### Longitudinal speed of sound, shear modulus and Debye temperature, crystals that contain lead

Calculated longitudinal speed of sound, shear modulus and Debye temperature for 10 crystals that contain lead. Method MACE-MPA-0, program MACE.

```
crystal                 longitudinal speed of sound (km/s)  shear modulus (GPa)  elastic Debye temperature (K)
Ba4Zr2SnPbO12 (I4/mmm)                               5.846                   74                         440.17
Ru3PbO8 (C2/m)                                       5.817                   63                         425.90
V4Ni4Si3Pb (P-43m)                                   5.547                   54                         383.75
HfNbPb2O6 (I4mm)                                     4.174                   34                         267.71
Ba2PdPbO4 (I4/mmm)                                   4.017                   33                         265.59
LiPb2IO6 (Fm-3m)                                     3.782                   22                         236.56
Pb8Te6SeS (P-1)                                      2.943                   21                         168.60
ZnPbBi2O6 (R3)                                       3.462                   21                         210.48
BeCdSnPbAs4 (I-4)                                    3.719                   20                         205.90
ZnCoCu4Pb2Se8 (Amm2)                                 3.226                   12                         160.64
```

Where the Debye temperature is higher, the longitudinal speed of sound is mostly higher too. Pb8Te6SeS vs ZnCoCu4Pb2Se8: the Debye temperature of Pb8Te6SeS is higher (168.60 K vs 160.64 K), its longitudinal speed of sound lower (2.943 km/s vs 3.226 km/s). Contrary to the trend.